**Table of mean nearest-neighbour distance and surface energy for films with (10-10) faces**

The table holds 10 films with (10-10) faces with their mean nearest-neighbour distance and surface energy, all calculated with PET-OMat-S using UPET.

```json
[
  {"crystal": "NiTe2(10-10)", "crystal structure": "CdI2 type", "film": "6.7 Å", "mean nearest-neighbour distance (Å)": 2.53, "surface energy (J/m²)": 0.344},
  {"crystal": "NiPdBi2(10-10)", "crystal structure": "P-3m1", "film": "14.7 Å", "mean nearest-neighbour distance (Å)": 2.70, "surface energy (J/m²)": 0.658},
  {"crystal": "YMg2(10-10)", "crystal structure": "P6_3/mmc", "film": "15.6 Å", "mean nearest-neighbour distance (Å)": 3.12, "surface energy (J/m²)": 0.805},
  {"crystal": "RhPb(10-10)", "crystal structure": "P6/mmm", "film": "13.1 Å", "mean nearest-neighbour distance (Å)": 2.77, "surface energy (J/m²)": 0.821},
  {"crystal": "CaGa2(10-10)", "crystal structure": "P6_3/mmc", "film": "15.7 Å", "mean nearest-neighbour distance (Å)": 2.83, "surface energy (J/m²)": 1.150},
  {"crystal": "HfN(10-10)", "crystal structure": "NiAs type", "film": "8.2 Å", "mean nearest-neighbour distance (Å)": 2.22, "surface energy (J/m²)": 1.531},
  {"crystal": "CrAgO2(10-10)", "crystal structure": "R-3m", "film": "4.4 Å", "mean nearest-neighbour distance (Å)": 1.96, "surface energy (J/m²)": 1.900},
  {"crystal": "Zr2AlN(10-10)", "crystal structure": "P6_3/mmc", "film": "14.0 Å", "mean nearest-neighbour distance (Å)": 2.41, "surface energy (J/m²)": 1.965},
  {"crystal": "Sc2InN3(10-10)", "crystal structure": "P-3m1", "film": "8.5 Å", "mean nearest-neighbour distance (Å)": 2.10, "surface energy (J/m²)": 2.571},
  {"crystal": "ZrTaC2(10-10)", "crystal structure": "R-3m", "film": "4.6 Å", "mean nearest-neighbour distance (Å)": 2.10, "surface energy (J/m²)": 3.449}
]
```

I see a tendency for the mean nearest-neighbour distance to be smaller where the surface energy is higher. CaGa2(10-10) and NiTe2(10-10) do not fit the trend: surface energy 1.150 J/m² against 0.344 J/m², yet mean nearest-neighbour distance 2.83 Å against 2.53 Å, so the mean nearest-neighbour distance of CaGa2(10-10) is larger. The mean nearest-neighbour distance runs from 1.96 Å for CrAgO2(10-10) up to 3.12 Å for YMg2(10-10).